Calculated density and volume per atom for crystals of space group R-3m

The table lists the density and volume per atom of 8 crystals of space group R-3m, calculated with PET-OMAD-S in UPET. The mean atomic mass follows from the formula alone and does not depend on the calculations.

```
crystal	mean atomic mass (u)	density (g/cm³)	volume per atom (Å³)
KPb3	165.17	8.53	32.1
Ba2ZrHfO6	64.04	7.35	14.5
ZrSn3Te8	122.35	6.61	30.7
Sc2GaInN4	41.31	6.20	11.1
YZn	77.14	5.33	24.0
ScTi2B6	22.84	4.30	8.8
MgZn	44.84	4.19	17.8
AlAs	50.95	3.56	23.8
```

Where the mean atomic mass is higher, the volume per atom is usually larger too. Ba2ZrHfO6 departs from this trend. Its mean atomic mass is higher than that of MgZn (64.04 u against 44.84 u), yet its volume per atom is smaller (14.5 Å³ against 17.8 Å³). Of the crystals in the table, KPb3 has the largest volume per atom (32.1 Å³) and ScTi2B6 the smallest volume per atom (8.8 Å³).